The table below holds 17 crystals that contain tin. Its columns give the formation energy, mean nearest-neighbour distance and density. The values come from calculations with PBEsol in VASP 6.6.1. The mean atomic mass follows from the formula, not from the calculations.

```
crystal,structure,formation energy (eV/atom),mean nearest-neighbour distance (Å),mean atomic mass (u),density (g/cm³)
MnAu2Sn,Heusler,-0.0013,2.86,142,13.1
W3SnO8,R-3,-1.7452,2.01,67,9.6
In4Cu5Sn,Cm,0.0661,2.61,90,8.5
SrHfSnPbO6,P4/mmm,-2.4730,2.20,69,8.4
Fe2GeSn,P-6m2,-0.0868,2.51,76,8.1
BaSn2PbO6,I4mm,-1.8962,2.18,68,8.1
Zr3Sn,Fm-3m,-0.2740,3.03,98,7.6
Ba2TaSnO6,R-3m,-2.6472,2.20,67,7.5
LaSn2,Cmce,-0.5820,3.15,125,7.3
CdSnPb3S5,I4mm,-0.5122,2.73,101,6.9
Sn3P2N2,P2_1/m,0.2034,2.20,64,5.3
TiSn3Se4S4,C2/m,-0.5358,2.54,71,4.9
NiCu2SnS4,I-42m,-0.3592,2.23,54,4.9
Cs2SnI4Br2,I4/mmm,-1.2169,3.04,117,4.8
Ca2SnSb,Amm2,-0.7503,3.10,80,4.6
Rb2SnI4BrCl,I4mm,-1.1834,2.98,101,4.4
SnC7,Cm,0.7109,1.53,25,4.1
```

The mean nearest-neighbour distance is largest for LaSn2 (3.15 Å). It is smallest for SnC7 (1.53 Å). The mean nearest-neighbour distance and the mean atomic mass tend to go together. A larger mean nearest-neighbour distance mostly comes with a higher mean atomic mass. An exception appears with NiCu2SnS4 and BaSn2PbO6. Of the two, NiCu2SnS4 has the larger mean nearest-neighbour distance: 2.23 Å versus 2.18 Å. Its mean atomic mass, however, is lower: 54 u versus 68 u. Likewise, compare Ca2SnSb with MnAu2Sn. The mean nearest-neighbour distance of Ca2SnSb is 3.10 Å, and that of MnAu2Sn is 2.86 Å. The larger mean nearest-neighbour distance belongs to Ca2SnSb. The mean atomic mass of Ca2SnSb is nevertheless lower, with 80 u against 142 u.